## Computed phonon-limited resistivity at 300 K, electron mean free path at 300 K and electron–phonon coupling constant for a set of crystals of two elements

The phonon-limited resistivity at 300 K, electron mean free path at 300 K and electron–phonon coupling constant in this table belong to 10 crystals of two elements and result from calculations with PBEsol in the unnamed code.

```
crystal	structure	resistivity from phonons at 300 K (μΩ cm)	electron mean free path at 300 K (nm)	electron–phonon coupling λ
Zr3O	P6_322	108.2	2.3	0.748
Y3O	P6_322	77.6	1.9	0.638
Mo2Si	P-62m	78.9	2.7	0.582
Sc3O	P6_322	82.5	1.7	0.527
PdPt	R-3m	8.4	6.9	0.391
Ti3Au	Pm-3n	35.1	3.9	0.382
TiN	NiAs type	18.5	6.1	0.369
TiW3	Fm-3m	6.8	10.3	0.343
Ti2Si	P-62m	27.8	8.4	0.171
AgPd	R-3m	2.8	43.0	0.133
```

As the electron mean free path at 300 K rises, the electron–phonon coupling constant tends to fall. Zr3O and Sc3O go against the tendency. The electron mean free path at 300 K of Zr3O is longer (2.3 nm, compared with 1.7 nm), and still its electron–phonon coupling constant is larger: 0.748 compared with 0.527.